## Crystals of four elements and their degree of spin polarisation near the Fermi level and density

For 8 crystals of four elements, the degree of spin polarisation near the Fermi level and density were calculated with PBEsol. The program used was VASP. The table below shows the results.

```
crystal     structure  degree of spin polarisation (%)  density (g/cm³)
Mn2CuAgAs2      P-4m2                            23.14             8.02
Sr2MnAlO6      P4/mmm                            63.23             5.44
Zn2Co6SeC      P4/mmm                            41.22             7.57
Ca2CuWO6        Fm-3m                            91.81             5.97
Sc2TiInO6          R3                            66.22             4.98
TlFeNiS2        I-4m2                            42.80             7.35
Mn3Cu3Sb2P       P3m1                            26.80             6.98
V2CoNiSi2         R3m                            53.61             5.85
```

The table shows a tendency for the density to decrease as the degree of spin polarisation near the Fermi level increases. Some crystals do not fit this tendency. Ca2CuWO6 and Sr2MnAlO6 do not follow this tendency. Ca2CuWO6 has the higher degree of spin polarisation near the Fermi level (91.81 % against 63.23 %), but its density is higher (5.97 g/cm³ against 5.44 g/cm³). Of all crystals in the table, Mn2CuAgAs2 has the highest density and Sc2TiInO6 the lowest. The mean density is 5.46 g/cm³ for the 3 crystals that contain oxygen and 7.15 g/cm³ for the crystals that do not.